Calculated density, volume per atom and lattice parameter b for crystals of space group Pmma that contain silicon

Below are the calculated density, volume per atom and lattice parameter b of 7 crystals of space group Pmma that contain silicon. The calculations used PBE as implemented in SIESTA. The mean atomic mass depends only on the formula of a crystal and is therefore not part of the calculated results.

```
crystal	density (g/cm³)	mean atomic mass (u)	volume per atom (Å³)	b (Å)
SiSn	4.3	73	28.159	4.3184
SiGe	3.7	50	22.452	3.9949
ZrTaSi4	6.7	64	15.964	3.6404
HfTaSi4	8.3	79	15.785	3.6297
TaNbSi4	7.0	64	15.223	3.5685
TiTaSi4	6.4	57	14.797	3.5617
TaWSi4	9.1	80	14.514	3.2877
```

Ranking the table by lattice parameter b or by volume per atom gives the same sequence of crystals in every position. The largest lattice parameter b in the table belongs to SiSn (4.3184 Å), the smallest to TaWSi4 (3.2877 Å). Within the series TiTaSi4 3.5617 Å, ZrTaSi4 3.6404 Å, HfTaSi4 3.6297 Å, where one element is replaced by the next one down its group, the lattice parameter b follows no steady direction.